### Calculated electron affinity, minimum direct gap and ionisation energy of films with (11-20) faces

This table gives the electron affinity, minimum direct gap and ionisation energy for 7 films with (11-20) faces. The values come from calculations with LAK, done in VASP 6.6.1. The geometry of each crystal was relaxed beforehand, using HSE06.

```
crystal,crystal structure,film,electron affinity (eV),minimum direct gap (eV),ionisation energy (eV)
GaSiO3(11-20),P-31m,9.4 Å,3.638,4.048,7.7
ZnAlAsSe(11-20),R3m,8.0 Å,3.462,2.687,5.9
AlCdAsSe(11-20),R3m,6.2 Å,4.148,1.476,5.6
ZnAlSbTe(11-20),R3m,6.5 Å,4.348,0.976,5.3
Hf2CN4(11-20),P-3m1,8.8 Å,2.966,2.431,5.2
AlBN2(11-20),R3m,7.1 Å,2.337,2.724,5.0
MgZn2P2(11-20),P-3m1,9.8 Å,3.748,1.337,4.9
```

In most cases, a larger minimum direct gap goes with a smaller electron affinity. GaSiO3(11-20) does not fit the pattern when set beside Hf2CN4(11-20). Its minimum direct gap is larger (4.048 eV against 2.431 eV). Its electron affinity is larger (3.638 eV against 2.966 eV).